Calculated net spin moment per atom, degree of spin polarisation near the Fermi level and Fermi velocity of crystals of two elements

Below are calculated values of the net spin moment per atom, degree of spin polarisation near the Fermi level and Fermi velocity for 14 crystals of two elements. The method is rSCAN, and the program is VASP. Before these calculations, the structures were relaxed with PBE.

```
crystal   structure  net moment per atom (μB)  degree of spin polarisation (%)  mean Fermi velocity (×10⁵ m/s)
Tb3Al    Cu3Au type                      4.94                              7.2                             2.2
MnPt3    Cu3Au type                      1.18                             19.7                             4.7
MnNi3    Cu3Au type                      1.38                             31.4                             4.6
MnPd3    Cu3Au type                      1.24                             33.6                             4.1
CoCu3         P-6m2                      0.46                             38.0                             5.5
FePd3        I4/mmm                      1.04                             41.6                             3.8
MnZn3    Cu3Au type                      0.81                             44.5                             6.7
CoCu           R-3m                      0.90                             48.7                             5.3
FePd3    Cu3Au type                      1.11                             51.4                             3.5
CoAg           R-3m                      0.93                             53.1                             5.4
Co3Rh          Cmmm                      1.67                             60.3                             3.8
Co3Rh    Cu3Au type                      1.71                             63.7                             4.0
FeNi           C2/m                      1.75                             66.4                             3.4
FeNi      CsCl type                      1.91                             77.2                             2.9
```

The net spin moment per atom ranges from 0.46 μB for CoCu3 to 4.94 μB for Tb3Al. The net spin moment per atom and the Fermi velocity tend to move in opposite directions. Where the net spin moment per atom is larger, the Fermi velocity is mostly lower.

MnNi3 and FePd3 (I4/mmm) go against this tendency. The net spin moment per atom of MnNi3 is larger, 1.38 μB against 1.04 μB. Yet its Fermi velocity is higher, 4.6 ×10⁵ m/s against 3.8 ×10⁵ m/s. Consider MnNi3 1.38 μB, MnPd3 1.24 μB, MnPt3 1.18 μB. Only one element changes, going down its group. The net spin moment per atom drops each time.